The following table gives formation energy, Poisson's ratio, Young's modulus and density for 10 crystals of two elements. The values were obtained from PBEsol calculations performed with the unnamed code.

```
crystal,formation energy (eV/atom),Poisson's ratio,Young's modulus (GPa),density (g/cm³)
Pt2B (P4/mmm),-0.1056,0.3597,237.0,17.4
Ti3W5 (R32),0.0550,0.4031,134.8,13.9
NbRu2 (I4/mmm),-0.0340,0.3718,204.7,11.0
RhMo3 (Pm-3n),-0.0119,0.3333,285.5,10.9
PdGe (NiAs type),-0.3976,0.4130,74.3,9.0
SiSn (rock salt),0.2686,0.3586,63.5,5.6
MoO3 (ReO3 type),-1.8949,0.2776,301.1,4.4
Al5Cu (I4/mcm),-0.0334,0.3065,102.3,3.4
Al2S3 (R-3c),-1.1128,0.2686,142.7,2.9
Li3Cu (Cu3Au type),0.0666,0.3052,32.6,2.4
```

The table shows a tendency for density and Poisson's ratio to increase together: where the density is higher, the Poisson's ratio is mostly higher. The tendency does not hold for Pt2B compared with PdGe. Although the density of Pt2B is higher, 17.4 g/cm³ as opposed to 9.0 g/cm³, its Poisson's ratio of 0.3597 is lower than the 0.4130 of PdGe. In terms of Poisson's ratio, PdGe (0.4130) and Al2S3 (0.2686) mark the two ends of the range.